The ionisation energy, electron affinity and band gap shown below for 13 films that contain oxygen were calculated with PBE, with every run done in VASP 6.6.1. The structures were not relaxed with the method used for these calculations. They come from an earlier relaxation with r2SCAN.

```
crystal         crystal structure    film  ionisation energy (eV)  electron affinity (eV)  band gap (eV)
Ta2O5(010)                   Pmmn   6.5 Å                   5.582                     3.6            2.0
ZrHfO4(010)                  Pmmn   7.1 Å                   5.837                     2.3            3.5
Sr2TaGaO6(100)               I4/m  11.1 Å                   5.839                     2.6            3.3
ZrO2(100)                P4_2/nmc   7.2 Å                   5.860                     2.4            3.5
Y2Si2O7(010)               P2_1/c  10.8 Å                   6.372                     2.2            4.2
KClO3(11-20)                  R3m   5.7 Å                   6.594                     1.1            5.5
NbVO5(010)                     Cm   9.2 Å                   6.678                     5.0            1.7
Sc2O3(0001)                 P-3m1  11.1 Å                   6.939                     3.1            3.8
CdHClO(11-20)              P6_3mc   9.1 Å                   6.966                     4.0            2.9
HfO2(001)                    Pbca  15.2 Å                   7.227                     3.4            3.8
LuVO4(001)                 I4_1/a  11.0 Å                   7.367                     4.8            2.5
SiO2(001)                  rutile   5.3 Å                   7.854                     3.5            4.4
GeO2(100)                    Pbcn   4.3 Å                   8.088                     5.8            2.3
```

KClO3(11-20) and GeO2(100) mark the lower and upper limits of the electron affinity, with 1.1 eV and 5.8 eV respectively. Where the band gap is larger, the electron affinity is usually smaller. SiO2(001) goes against the trend when set beside ZrHfO4(010). Its band gap is larger, 4.4 eV against 3.5 eV, while its electron affinity is larger, 3.5 eV against 2.3 eV.